## Table of formation energy and mean nearest-neighbour distance for crystals of four elements

For 7 crystals of four elements I calculated the formation energy and mean nearest-neighbour distance with PBE, running the calculations in SIESTA 5.4.2. The table lists the results.

\begin{tabular}{lrr}
\hline
crystal & formation energy (eV/atom) & mean nearest-neighbour distance (Å) \\
\hline
LaTa2AlO8 (P2) & -2.9975 & 1.966 \\
Mg2Zn5CdO8 (R3m) & -1.7064 & 2.007 \\
AlGaHg2O4 (P-3m1) & -1.5231 & 2.087 \\
AuSn2BiO6 (Pmm2) & -0.9442 & 2.133 \\
Ti6AlTlN2 (Fm-3m) & -0.9431 & 2.264 \\
MgHg3SeS3 (Pm) & -0.5919 & 2.566 \\
ZrTi2VSi4 (Pmmm) & -0.4508 & 2.620 \\
\hline
\end{tabular}

Ordering the rows by formation energy also orders them by mean nearest-neighbour distance, with no exception. The mean nearest-neighbour distance ranges from 1.966 Å for LaTa2AlO8 up to 2.620 Å for ZrTi2VSi4.